This section collects substitution energy, change in volume per atom and distance to the site's neighbours for 12 point defects in crystals that contain phosphorus. The values are results of r2SCAN+D3(BJ) calculations carried out with the unnamed code.

| crystal | crystal structure | defect | substitution energy (eV) | change in volume (%) | mean distance to neighbours (Å) |
|---|---|---|---|---|---|
| Ga6PN5 | Cm | O-doped, cell of 24 atoms | −0.998 | 1.3 | 2.0490 |
| GaIn4SbP4 | R3m | O-doped, cell of 30 atoms | −0.761 | −2.4 | 2.2372 |
| AlGaPN | R3m | Se-doped, cell of 28 atoms | −0.150 | 1.8 | 2.4037 |
| CdSiP2 | I-42d | Ga-doped, cell of 32 atoms | 0.767 | 0.8 | 2.3329 |
| Al3B2AsP4 | R3m | Si-doped, cell of 40 atoms | 0.970 | −0.2 | 2.2308 |
| AlGa3P4 | P-4m2 | Sb-doped, cell of 32 atoms | 1.153 | 2.2 | 2.5441 |
| Nb6AsP5 | C2 | W-doped, cell of 60 atoms | 1.204 | −0.4 | 2.5059 |
| Al4Ga2P3N3 | P3m1 | In-doped, cell of 48 atoms | 1.268 | 1.0 | 2.4120 |
| ZnSnP2 | P-4m2 | Ge-doped, cell of 32 atoms | 1.433 | 0.7 | 2.4964 |
| MgSnAsP | I2_12_12_1 | In-doped, cell of 40 atoms | 1.636 | 1.1 | 2.6097 |
| MgGeP2 | I-42d | In-doped, cell of 40 atoms | 1.789 | 0.4 | 2.5599 |
| Zn2PN3 | Cmc2_1 | Sb-doped, cell of 36 atoms | 6.094 | 6.7 | 2.3020 |

No clear connection between the change in volume per atom and the substitution energy can be seen in these data. The 4 crystals that contain nitrogen have a mean change in volume per atom of 2.7 %, the others one of 0.3 %. Among these crystals, Sb-doped Zn2PN3 has the largest change in volume per atom (6.7 %), while O-doped GaIn4SbP4 has the smallest (−2.4 %). The defect energies are for neutral defects, with atoms exchanged with the pure elements.